The table below gives work function, surface energy and density of states near the Fermi level for 10 films that contain silicon. All values were obtained from PBE calculations carried out in Quantum ESPRESSO.

| crystal | crystal structure | film | work function (eV) | surface energy (J/m²) | DOS within 0.2 eV of the Fermi level (states/eV per atom) |
|---|---|---|---|---|---|
| WSi2(100) | I4/mmm | 4.8 Å | 5.0 | 2.64 | 0.858 |
| TaIrSi2(100) | Pmn2_1 | 8.3 Å | 4.7 | 1.30 | 0.567 |
| Zr2Si3Ge(100) | C2 | 6.7 Å | 4.0 | 1.59 | 0.563 |
| ZrSi2(001) | Cmcm | 3.7 Å | 4.2 | 1.55 | 0.556 |
| Pt4SiGe(010) | C2/m | 8.0 Å | 5.0 | 1.41 | 0.527 |
| Ni2PtSi6(11-20) | P-3m1 | 5.9 Å | 4.9 | 1.14 | 0.519 |
| Zr2SiGe(010) | P2_1/m | 7.7 Å | 3.5 | 1.64 | 0.517 |
| NbWSi4(100) | C2/m | 16.1 Å | 4.3 | 2.06 | 0.446 |
| PtIrSi2(010) | P2_1/m | 8.9 Å | 4.8 | 1.88 | 0.428 |
| WMoSi4(010) | Pmmn | 15.7 Å | 4.5 | 2.42 | 0.315 |

The data give no clear sign that the density of states near the Fermi level depends on the work function.